### Crystals that contain niobium: densities

Below are 7 crystals that contain niobium. Their densities were calculated with r2SCAN+D3(BJ). The program was VASP 6.6.1. The column with the mean atomic mass needs no calculation. The formula determines it.

```
crystal            mean atomic mass (u)  density (g/cm³)
NbTeS (P-6m2)                        84            6.148
NbReMo2S8 (Pmm2)                     61            5.623
NbRe3Se3S5 (P3m1)                    87            7.518
TaNbS4 (P-6m2)                       67            5.698
NbMoSe4 (Cm)                         84            6.657
NbWS4 (Pmma)                         67            6.000
NbSe2 (P-6m2)                        84            6.374
```

As a rule, a higher mean atomic mass goes with a higher density in this table.